### Computed transverse speed of sound and Young's modulus for crystals of space group Imm2 that contain carbon

For 9 crystals of space group Imm2 that contain carbon, I ran PBEsol calculations in VASP 6.6.1 and collected the transverse speed of sound and Young's modulus in the table below. The mean atomic mass is not a calculated result. It follows directly from the chemical formula.

| crystal | transverse speed of sound (km/s) | mean atomic mass (u) | Young's modulus (GPa) |
|---|---|---|---|
| SiC | 6.65 | 20.0 | 318.99 |
| Si3C | 5.19 | 24.1 | 185.06 |
| Ta2SeC | 3.36 | 113.2 | 368.76 |
| TaMoC2 | 4.10 | 75.2 | 490.97 |
| SiC3 | 8.89 | 16.0 | 601.53 |
| Si4SnC5 | 6.09 | 29.1 | 376.30 |
| SiSnC2O8 | 3.15 | 24.9 | 95.57 |
| Hf4NbC3N2 | 4.00 | 87.1 | 481.91 |
| TaNbC2 | 3.42 | 74.5 | 335.15 |

The transverse speed of sound and the mean atomic mass tend to move in opposite directions in this table. An exception to this is TaMoC2 compared with SiSnC2O8. Its transverse speed of sound is higher (4.10 km/s against 3.15 km/s), and still its mean atomic mass (75.2 u) is higher than that of SiSnC2O8 (24.9 u).